### Calculated density and bulk modulus for crystals of space group P-4m2

The table below lists the density and bulk modulus of 14 crystals of space group P-4m2, calculated with WC in SIESTA.

| crystal | density (g/cm³) | bulk modulus (GPa) |
|---|---|---|
| TlCuTe2 | 6.87 | 44 |
| HgCdSe2 | 6.68 | 54 |
| In2BiAs | 6.38 | 45 |
| TlCuS2 | 6.18 | 64 |
| CuAgI2 | 5.94 | 44 |
| LiAgSnSb2 | 5.74 | 48 |
| GaInSb2 | 5.53 | 46 |
| In4Sb3P | 5.46 | 47 |
| In2SbP | 5.24 | 52 |
| Ga3CuP2Te2 | 5.14 | 67 |
| SiSn3 | 5.11 | 49 |
| MgHgS2 | 4.91 | 57 |
| CuInS2 | 4.77 | 74 |
| GaInP2 | 4.43 | 72 |

The density mostly falls as the bulk modulus rises. It does not hold for HgCdSe2 and GaInSb2. Here the crystal with the higher bulk modulus, HgCdSe2 (54 GPa against 46 GPa), is also the one whose density is higher (6.68 g/cm³ against 5.53 g/cm³). For the 3 crystals that contain sulfur, the mean bulk modulus is 65 GPa, while the other crystals average 52 GPa.